The table lists the mean nearest-neighbour distance and surface energy of 9 films with (100) faces. All values were calculated with SevenNet-0 in SevenNet 0.13.0.

```
crystal          crystal structure    film  mean nearest-neighbour distance (Å)  surface energy (J/m²)
VO2(100)                    rutile   6.9 Å                                1.831                    0.7
AlIn2Cu3O6(100)               C2/m  14.1 Å                                1.893                    1.5
HfSi4C5(100)                   I-4  14.1 Å                                1.895                    3.4
Co2MoB4(100)                  Immm   6.0 Å                                1.928                    2.5
RhIrO4(100)                   Cmmm  12.8 Å                                1.958                    1.0
Ti6CN5(100)                   C2/m   9.0 Å                                2.041                    2.7
GaIn2P3(100)                  Imm2   8.1 Å                                2.428                    0.5
Al4CuPt(100)                  I422   6.1 Å                                2.538                    1.1
WMo(100)                      Cmmm   9.4 Å                                2.608                    4.3
```

For these crystals, knowing the surface energy does not help to guess the mean nearest-neighbour distance.